GPAW calculations with LDA give the work function and density of states near the Fermi level listed here for 10 films that contain hafnium. Structures had been relaxed with PBE before these calculations.

```
crystal       crystal structure                     film  work function (eV)  DOS within 0.2 eV of the Fermi level (states/eV per atom)
HfVGe(001)               I4/mmm                    7.2 Å                3.51                                                       0.75
HfTiSi2(010)                  –  10 Å, Hf at the surface                4.18                                                       0.71
HfN(110)              rock salt                   14.5 Å                3.89                                                       0.38
HfNbC2(110)              P4/mmm                    4.6 Å                3.54                                                       0.33
LuHf(0001)                    –  11 Å, Hf at the surface                4.19                                                       2.04
HfW(100)                   Cmmm                   11.7 Å                3.92                                                       1.22
Hf2Cd(001)               I4/mmm                    6.9 Å                4.35                                                       2.05
Zr2HfN3(001)             I4/mmm                   13.7 Å                2.57                                                       0.33
ZrHfN2(110)              P4/mmm                    9.1 Å                2.56                                                       0.42
HfC(001)              rock salt                   11.6 Å                4.58                                                       0.15
```

Sorting by the density of states near the Fermi level leaves the work function without a clear pattern. Averaged over the 3 crystals that contain nitrogen, the density of states near the Fermi level is 0.38 states/eV per atom. The remaining crystals average 1.04 states/eV per atom.